## Films that contain phosphorus: calculated band gap, electron affinity and ionisation energy

This table gives the band gap, electron affinity and ionisation energy for 13 films that contain phosphorus. The values come from calculations with LDA, done in VASP. The structures used here come from an earlier relaxation with r2SCAN.

| crystal | crystal structure | film | band gap (eV) | electron affinity (eV) | ionisation energy (eV) |
|---|---|---|---|---|---|
| Ga3As2P(100) | I-4m2 | 10.0 Å | 0.7 | 4.5 | 5.19 |
| Ga2PN(11-20) | R3m | 7.0 Å | 1.0 | 4.6 | 5.51 |
| Al2GaIn2P5(11-20) | R3m | 8.0 Å | 1.3 | 4.3 | 5.66 |
| In3SbAsP(100) | Imm2 | 8.7 Å | 0.5 | 4.4 | 4.88 |
| HgP4(010) | P2_1/c | 7.8 Å | 0.4 | 4.7 | 5.09 |
| AlGa3PN3(010) | Cm | 8.3 Å | 1.2 | 4.1 | 5.31 |
| B2PN(11-20) | R3m | 7.2 Å | 0.2 | 5.1 | 5.27 |
| Al4As3P(010) | Cm | 7.9 Å | 1.7 | 4.0 | 5.77 |
| In3AsPN(11-20) | P3m1 | 7.9 Å | 0.6 | 4.7 | 5.30 |
| Al4GaAsP4(11-20) | R3m | 7.8 Å | 1.3 | 4.5 | 5.76 |
| In2AsP(11-20) | R3m | 8.5 Å | 0.9 | 4.3 | 5.25 |
| Al4SbAsP2(11-20) | R3m | 4.1 Å | 1.9 | 3.9 | 5.84 |
| B3AsP2(11-20) | P3m1 | 9.8 Å | 0.3 | 5.2 | 5.59 |

The ionisation energy of Al4SbAsP2(11-20) is 5.84 eV, the highest in the table. The ionisation energy of In3SbAsP(100) is 4.88 eV, the lowest. Crystals with a higher ionisation energy mostly have a larger band gap as well. There are exceptions.

B3AsP2(11-20) does not fit the pattern when set beside In2AsP(11-20). Its ionisation energy is higher (5.59 eV against 5.25 eV). Its band gap is smaller (0.3 eV against 0.9 eV). The ionisation energy averages 5.67 eV over the 5 crystals that contain aluminium. Over the rest it averages 5.26 eV.